This table covers 6 crystals of four elements. Their net spin moment per atom, volume per atom and formation energy were calculated with PBEsol using the unnamed plane-wave code.

| crystal | net moment per atom (μB) | volume per atom (Å³) | formation energy (eV/atom) |
|---|---|---|---|
| Co4Ni4CN (P4/mmm) | 0.797 | 10.02 | 0.173 |
| Mn3Fe6SiGe2 (Immm) | 0.751 | 10.88 | −0.250 |
| LiMn4AlSe8 (F-43m) | 1.023 | 20.18 | −0.525 |
| Ba2GaOsO6 (Fm-3m) | 0.294 | 12.61 | −2.081 |
| Sr2VReO6 (Fm-3m) | 0.015 | 11.63 | −2.524 |
| Sr3ZrRhO7 (I4mm) | 0.092 | 13.80 | −2.554 |

The net spin moment per atom ranges from 0.015 μB for Sr2VReO6 to 1.023 μB for LiMn4AlSe8. In most cases, a crystal whose formation energy is higher also has a larger net spin moment per atom. Co4Ni4CN runs against this tendency: its formation energy of 0.173 eV/atom is higher than that of LiMn4AlSe8 (−0.525 eV/atom), yet its net spin moment per atom, 0.797 μB, is smaller than the 1.023 μB of LiMn4AlSe8. Among the 3 crystals that contain oxygen, the net spin moment per atom averages 0.134 μB. The remaining crystals average 0.857 μB.